Crystals with the hcp structure and their density, lattice parameter c, density of states near the Fermi level and mean nearest-neighbour distance

For 6 crystals with the hcp structure we ran revPBE calculations in GPAW. The table shows the resulting density, lattice parameter c, density of states near the Fermi level and mean nearest-neighbour distance.

```
crystal,density (g/cm³),c (Å),DOS within 0.2 eV of the Fermi level (states/eV per atom),mean nearest-neighbour distance (Å)
Be,1.829,3.61,0.1,2.2358
Ag,9.724,4.89,0.3,2.9500
Mg,1.724,5.20,0.4,3.1989
Zr,6.386,5.19,1.0,3.2012
Nb,8.200,5.25,1.4,2.8775
Sc,2.953,5.23,2.1,3.2486
```

Sc comes out on top in density of states near the Fermi level, at 2.1 states/eV per atom, while Be sits at the bottom with 0.1 states/eV per atom. If you compare pairs of crystals, the one with the larger lattice parameter c mostly also has the higher density of states near the Fermi level. Compare Mg with Zr: Mg has a larger lattice parameter c (5.20 Å versus 5.19 Å), and still its density of states near the Fermi level of 0.4 states/eV per atom is lower than the 1.0 states/eV per atom of Zr. Mg and Nb have nearly the same lattice parameter c (5.20 Å and 5.25 Å), but their density of states near the Fermi level differs clearly: 0.4 states/eV per atom against 1.4 states/eV per atom.